## Calculated maximum shift of a host atom and maximum atomic spin moment of zirconium vacancies

The table that follows reports the maximum shift of a host atom and maximum atomic spin moment of 9 zirconium vacancies, each calculated with PBEsol in VASP 6.6.1.

| crystal | crystal structure | defect | max. shift of a host atom (Å) | max. spin moment of an atom (μB) |
|---|---|---|---|---|
| Li2ZrTeO6 | R3 | Zr vacancy, cell of 39 atoms | 1.0 | 0.52 |
| ZrO2 | Pca2_1 | Zr vacancy, cell of 23 atoms | 0.9 | 0.60 |
| ZrTiO4 | I-4m2 | Zr vacancy, −1% biaxial strain in the (001) plane, cell of 29 atoms | 0.5 | 0.85 |
| ZrHfO4 | C2/m | Zr vacancy, cell of 35 atoms | 0.4 | 0.54 |
| Zr3Si3N8 | R3 | Zr vacancy, cell of 27 atoms | 0.4 | 0.39 |
| Zr2HfTiO8 | I-42m | Zr vacancy, cell of 23 atoms | 0.3 | 0.43 |
| Zr3HfO8 | P-42m | Zr vacancy (4-fold site), cell of 23 atoms | 0.3 | 0.56 |
| Zr3Sn3N8 | R-3m | Zr vacancy (6-fold site), cell of 27 atoms | 0.2 | 0.31 |
| ZrNCl | – | Zr vacancy, sheet, cell of 23 atoms | 0.2 | 0.32 |

Of the entries, 6 crystals contain oxygen, and their mean maximum shift of a host atom is 0.6 Å, whereas the remaining crystals average 0.3 Å. As a rule, though not without exceptions, a larger maximum shift of a host atom goes along with a larger maximum atomic spin moment in this set. An exception is the Zr vacancy in Li2ZrTeO6: its maximum shift of a host atom is larger than that of the Zr vacancy in ZrTiO4 (1.0 Å against 0.5 Å), yet its maximum atomic spin moment is smaller (0.52 μB against 0.85 μB).